Crystals of space group F-43m that contain oxygen, lattice parameter a and minimum direct gap

For 13 crystals of space group F-43m that contain oxygen we now have lattice parameter a and minimum direct gap, calculated at the LDA level in GPAW 26.7.0. They are all in the table.

| crystal | a (Å) | minimum direct gap (eV) |
|---|---|---|
| LaTiAlSnO6 | 7.6111 | 2.086 |
| KBaZrNbO6 | 8.0921 | 2.324 |
| BaSrHfTiO6 | 8.0018 | 2.484 |
| SrHfTiPbO6 | 7.9479 | 2.615 |
| LaTiAlGeO6 | 7.5427 | 2.672 |
| Zn4WO7 | 8.4016 | 2.812 |
| CaLaTiAlO6 | 7.5446 | 2.928 |
| SrLaTiAlO6 | 7.6013 | 2.936 |
| SnSiO4 | 8.0716 | 3.166 |
| K2GaBO4 | 7.5565 | 3.201 |
| TiSiO4 | 7.8692 | 4.445 |
| HfSiO4 | 8.1767 | 4.738 |
| ZrSiO4 | 8.1830 | 4.848 |

Sorting by minimum direct gap leaves the lattice parameter a column without any clear trend. The 4 crystals that contain aluminium have a mean lattice parameter a of 7.5749 Å. For the others the mean is 8.0334 Å.